Results for crystals of space group R3m: minimum direct gap, formation energy and mean nearest-neighbour distance

This table gives calculated values of the minimum direct gap, formation energy and mean nearest-neighbour distance for 7 crystals of space group R3m. The calculations used optB88-vdW and were carried out in CP2K 2026.2. The mean atomic mass follows from the formula of each compound and is included for reference, not as a calculated result.

```
crystal     mean atomic mass (u)  minimum direct gap (eV)  formation energy (eV/atom)  mean nearest-neighbour distance (Å)
MoSeS                       69.0                    1.509                      -0.848                                2.481
GeSnSb2Te5                 119.2                    0.310                      -0.146                                3.028
Cd3PbS4                     84.1                    1.279                      -0.707                                2.611
Al3Ga2As5                   59.5                    0.742                      -0.514                                2.485
BiSbTeSe2                  123.3                    0.375                      -0.244                                2.972
ZnCdTeSe                    96.1                    0.534                      -0.551                                2.596
ZnPbS2                      84.2                    1.625                      -0.662                                2.497
```

The mean nearest-neighbour distance ranges from 2.481 Å for MoSeS to 3.028 Å for GeSnSb2Te5. The table shows a tendency for the mean atomic mass to increase along with the mean nearest-neighbour distance, such that crystals with a larger mean nearest-neighbour distance mostly have a higher mean atomic mass. One deviation concerns GeSnSb2Te5 and BiSbTeSe2. The mean nearest-neighbour distance is larger for GeSnSb2Te5, at 3.028 Å against 2.972 Å, but the mean atomic mass of GeSnSb2Te5, 119.2 u, is lower than that of BiSbTeSe2, 123.3 u.